This table gives calculated values of the maximum gap near the Fermi level and maximum atomic spin moment for 8 point defects in crystals that contain cadmium. The calculations used PBEsol as implemented in GPAW.

| crystal | crystal structure | defect | max. gap near the Fermi level (eV) | max. spin moment of an atom (μB) |
|---|---|---|---|---|
| MgCdTe2 | P-4m2 | Bi-doped, cell of 32 atoms | 1.2 | 0.143 |
| Mg3CdS4 | R3m | In-doped, −1.5% biaxial strain in the (111) plane, cell of 32 atoms | 2.1 | 0.167 |
| ZnGa4CdO8 | F-43m | Zn-on-Ga antisite, cell of 28 atoms | 1.5 | 0.107 |
| Rb2CdCl4 | I4/mmm | Cd vacancy, cell of 34 atoms | 3.4 | 0.108 |
| CdSe | zinc blende | 6.25% Mn | 0.3 | 4.089 |
| MgCdCl4 | – | Cl vacancy (next to 1 Cd and 2 Mg), sheet, cell of 23 atoms | 2.7 | 0.181 |
| Ga2CdS4 | I-4 | Sb-doped, cell of 35 atoms | 1.2 | 0.222 |
| MgZnCd2O4 | Pm | 6.25% As | 0.4 | 0.237 |

Among these crystals, the maximum gap near the Fermi level is largest for the Cd vacancy in Rb2CdCl4 and smallest for CdSe with 6.25% Mn, at 3.4 eV and 0.3 eV respectively. As a rule, a larger maximum atomic spin moment goes with a smaller maximum gap near the Fermi level, though the pattern is not strict. One counterexample is the Cl vacancy in MgCdCl4, whose maximum atomic spin moment of 0.181 μB is larger than that of Bi-doped MgCdTe2 (0.143 μB), although its maximum gap near the Fermi level, 2.7 eV, is larger than the 1.2 eV of Bi-doped MgCdTe2. The Zn-on-Ga antisite in ZnGa4CdO8 and the Cd vacancy in Rb2CdCl4 have nearly the same maximum atomic spin moment (0.107 μB and 0.108 μB) but clearly different values of the maximum gap near the Fermi level: 1.5 eV and 3.4 eV.